Calculated minimum direct gap, ionisation energy and electron affinity of films with (11-20) faces that contain nitrogen

For 11 films with (11-20) faces that contain nitrogen, the minimum direct gap, ionisation energy and electron affinity were calculated with PBE0@PBE, using GPAW 26.7.0, and are listed below. The crystal structures were relaxed beforehand with PBE.

| crystal | crystal structure | film | minimum direct gap (eV) | ionisation energy (eV) | electron affinity (eV) |
|---|---|---|---|---|---|
| MgSiN2(11-20) | P3m1 | 9.3 Å | 3.727 | 6.0 | 2.3 |
| GaInN2(11-20) | – | 7 Å, Ga at the surface | 2.444 | 6.9 | 4.4 |
| GaAlN2(11-20) | P3m1 | 6.3 Å | 4.128 | 7.1 | 3.0 |
| AlGaB2N4(11-20) | P3m1 | 5.8 Å | 3.981 | 6.3 | 2.3 |
| ZnSiN2(11-20) | R3m | 7.7 Å | 3.211 | 6.9 | 3.7 |
| InAlN2(11-20) | P3m1 | 10.0 Å | 2.625 | 6.4 | 3.8 |
| Al8SbAs4P2N(11-20) | – | 8 Å, N at the surface | 2.616 | 6.0 | 3.4 |
| CsLaNF(11-20) | R3m | 7.7 Å | 2.202 | 3.0 | 0.8 |
| YAl2InN4(11-20) | P3m1 | 8.5 Å | 3.047 | 5.5 | 2.5 |
| AlGaInN3(11-20) | P3m1 | 9.9 Å | 2.607 | 6.5 | 3.9 |
| Al2InN3(11-20) | P3m1 | 9.8 Å | 2.855 | 6.4 | 3.5 |

The electron affinity ranges from 0.8 eV for CsLaNF(11-20) to 4.4 eV for GaInN2(11-20). Crystals with a higher ionisation energy tend to have a larger electron affinity.

The tendency does not hold for GaAlN2(11-20) compared with InAlN2(11-20). Although the ionisation energy of GaAlN2(11-20) is higher, at 7.1 eV against 6.4 eV, its electron affinity of 3.0 eV is smaller than the 3.8 eV of InAlN2(11-20). A similar ionisation energy does not imply a similar electron affinity: AlGaB2N4(11-20) has 6.3 eV and 2.3 eV, InAlN2(11-20) has 6.4 eV and 3.8 eV. A mean electron affinity of 3.6 eV is found for the 5 crystals that contain indium, compared with 2.6 eV for the rest.